# Overview of density and lattice parameter a in crystals of space group Pmmm that contain platinum

Below are the density and lattice parameter a of 11 crystals of space group Pmmm that contain platinum. All values come from PET-OMat-S calculations run in UPET.

```
crystal	density (g/cm³)	a (Å)
Ni2PdPt	13.12	2.7057
NiCuAgPt	12.72	2.7843
Mn2NiPt	11.06	2.8438
Al4NiCu2Pt	7.60	3.1130
MnFeCoPt	13.12	3.5599
Fe2Co2Ni2PdPt	10.90	3.6258
MnFe2Ni7Pt2	11.13	3.6384
FeNiPdPt	12.71	3.6651
Mn3Ni7PdPt	9.97	3.6919
FeNiAuPt	14.79	3.7386
InCuAgPt	12.09	3.9662
```

- The data give no clear connection between lattice parameter a and density.
- Despite a similar lattice parameter a of 3.6919 Å for Mn3Ni7PdPt and 3.7386 Å for FeNiAuPt, the two differ in density: 9.97 g/cm³ against 14.79 g/cm³.
- The lattice parameter a ranges from 2.7057 Å for Ni2PdPt to 3.9662 Å for InCuAgPt.